**Table: Drude plasma energy, mean nearest-neighbour distance and formation energy for crystals that contain vanadium**

For 9 crystals that contain vanadium, the Drude plasma energy, mean nearest-neighbour distance and formation energy were computed with PBEsol in Quantum ESPRESSO 7.5. The table shows them. Unlike the other columns, the mean atomic mass follows directly from the formula.

\begin{tabular}{lrrrr}
\hline
crystal & Drude plasma energy (eV) & mean nearest-neighbour distance (Å) & mean atomic mass (u) & formation energy (eV/atom) \\
\hline
ZrVWC2 (R3m) & 4.179 & 2.12 & 70.0 & -0.43 \\
V2W (I4/mmm) & 7.309 & 2.61 & 95.2 & -0.06 \\
TiTaVC2 (R3m) & 2.648 & 2.10 & 60.8 & -0.65 \\
Ta2VCN2 (Amm2) & 3.537 & 2.00 & 75.5 & -0.97 \\
TiVMoC2 (R3m) & 4.200 & 2.07 & 43.8 & -0.55 \\
TaVMoC2 (R3m) & 5.573 & 2.10 & 70.4 & -0.44 \\
VMoC2 (R-3m) & 6.769 & 2.10 & 42.7 & -0.25 \\
VRu (CsCl type) & 6.046 & 2.57 & 76.0 & -0.22 \\
ZrTiVC2 (R3m) & 3.616 & 2.11 & 42.8 & -0.62 \\
\hline
\end{tabular}

There is a tendency for the formation energy to be higher in crystals whose Drude plasma energy is higher. Not every pair follows the tendency. Ta2VCN2 has a higher Drude plasma energy than TiTaVC2 (3.537 eV against 2.648 eV), yet its formation energy of -0.97 eV/atom is lower than the -0.65 eV/atom of TiTaVC2. The 3 crystals that contain titanium have a mean Drude plasma energy of 3.488 eV. For the others the mean is 5.569 eV.